For this part of the report we calculated the densities of states near the Fermi level of 11 crystals of space group P4/mmm using r2SCAN in VASP, and the results are collected in the table. We did not need any calculation for the mean atomic mass, because it comes straight from the formula.

\begin{tabular}{lrr}
\hline
crystal & mean atomic mass (u) & DOS within 0.2 eV of the Fermi level (states/eV per atom) \\
\hline
MgZn3Bi2S & 96 & 0.3 \\
MgNbPt2 & 127 & 0.4 \\
Y2GaInAs4 & 83 & 0.4 \\
CoCu5 & 63 & 0.4 \\
NaPb & 115 & 0.4 \\
HfNbN2 & 75 & 0.4 \\
Zr4AgAu & 112 & 0.5 \\
Zr3AlIn2 & 88 & 0.6 \\
HfAl & 103 & 0.7 \\
La2MgCdAg4 & 106 & 0.9 \\
NaCaO2 & 24 & 1.6 \\
\hline
\end{tabular}

Comparing the mean atomic mass with the density of states near the Fermi level does not show a clear pattern for these crystals. Looking at the density of states near the Fermi level, the two ends are NaCaO2 (1.6 states/eV per atom) and MgZn3Bi2S (0.3 states/eV per atom).